The values in the table are computed ones: the Young's modulus and elastic constant C33 of 10 crystals that contain lanthanum, from SevenNet-l3i5 runs in SevenNet 0.13.0. We list the mean atomic mass as well, but it is fixed by the formula and not computed in these runs.

| crystal | structure | Young's modulus (GPa) | C33 (GPa) | mean atomic mass (u) |
|---|---|---|---|---|
| LaNbSi2O8 | I-4m2 | 143 | 386.2 | 34.66 |
| LaYMn2O6 | P-3m1 | 149 | 225.0 | 43.37 |
| La2AlRuO6 | P4/mmm | 158 | 334.1 | 50.19 |
| LaFeSO2 | P4/mmm | 119 | 124.5 | 51.76 |
| RbLaSn2O6 | P4/mmm | 211 | 281.1 | 55.78 |
| LaTa2CuO7 | I-4m2 | 140 | 117.8 | 61.49 |
| La5YO9 | P3m1 | 78 | 132.3 | 61.83 |
| RbLaHf2S6 | P4/mmm | 91 | 167.4 | 77.37 |
| LaIrGe | I4_1md | 54 | 158.6 | 134.59 |
| LaAuPb | P6_3mc | 47 | 62.9 | 181.03 |

In the elastic constant C33 column the two ends are LaNbSi2O8 and LaAuPb: LaNbSi2O8 has the highest elastic constant C33 with 386.2 GPa, and LaAuPb the lowest elastic constant C33 with 62.9 GPa. Most crystals with a higher Young's modulus also show a higher elastic constant C33, but this holds as a tendency rather than a rule. The tendency does not hold for LaTa2CuO7 and LaIrGe. The Young's modulus of LaTa2CuO7 is higher, 140 GPa compared with 54 GPa, but its elastic constant C33, 117.8 GPa, is lower than that of LaIrGe, 158.6 GPa. Of the crystals in the table, 7 contain oxygen. Their mean elastic constant C33 is 228.7 GPa, while the others have a mean of 129.6 GPa.